# Films with (001) faces: calculated ionisation energy and minimum direct gap

This table gives the ionisation energy and minimum direct gap of 14 films with (001) faces, as obtained from HSEsol calculations carried out in VASP. The crystal structures used here had been relaxed beforehand with PBEsol.

| crystal | crystal structure | film | ionisation energy (eV) | minimum direct gap (eV) |
|---|---|---|---|---|
| Mg4Sb2O(001) | I4/mmm | 14.4 Å | 4.614 | 1.04 |
| K2In3I5(001) | – | 12 Å, K at the surface | 4.822 | 2.61 |
| PbTe(001) | rock salt | 9.7 Å | 4.856 | 1.17 |
| SiGe(001) | Pmma | 22.2 Å, H-capped | 4.916 | 1.28 |
| SrInP(001) | – | 9 Å, In at the surface | 5.048 | 1.14 |
| Sr2TiO4(001) | I4/mmm | 18.8 Å | 5.125 | 3.62 |
| InI(001) | – | 12 Å, In at the surface | 5.507 | 1.95 |
| AlGaCu2O4(001) | Pnnm | 5.8 Å | 5.804 | 2.58 |
| SnF2(001) | P2_12_12_1 | 12.3 Å | 6.389 | 5.07 |
| Sr3Cd2S5(001) | – | 15 Å, Cd at the surface | 6.535 | 1.89 |
| Sr3Zn2S5(001) | – | 15 Å, Zn at the surface | 6.968 | 1.51 |
| TaInO4(001) | P2/c | 10.3 Å | 7.935 | 4.31 |
| TaAlO4(001) | – | 10 Å, O at the surface | 8.005 | 4.48 |
| LiCl(001) | rock salt | 7.6 Å | 8.008 | 7.10 |

Among the crystals in the table, LiCl(001) has the largest minimum direct gap (7.10 eV) and Mg4Sb2O(001) has the smallest minimum direct gap (1.04 eV). In most cases, a higher ionisation energy goes together with a larger minimum direct gap. A comparison of Sr3Zn2S5(001) with Sr2TiO4(001) runs against this tendency: Sr3Zn2S5(001) has a higher ionisation energy (6.968 eV against 5.125 eV), and yet its minimum direct gap, 1.51 eV, is smaller than the 3.62 eV of Sr2TiO4(001). The tendency is broken again by SrInP(001) and K2In3I5(001). For SrInP(001) we find a higher ionisation energy than for K2In3I5(001), namely 5.048 eV against 4.822 eV, and yet a minimum direct gap of 1.14 eV, which is smaller than the 2.61 eV found for K2In3I5(001). TaAlO4(001) and LiCl(001) have nearly the same ionisation energy (8.005 eV and 8.008 eV), but their minimum direct gap differs clearly: 4.48 eV for TaAlO4(001) and 7.10 eV for LiCl(001).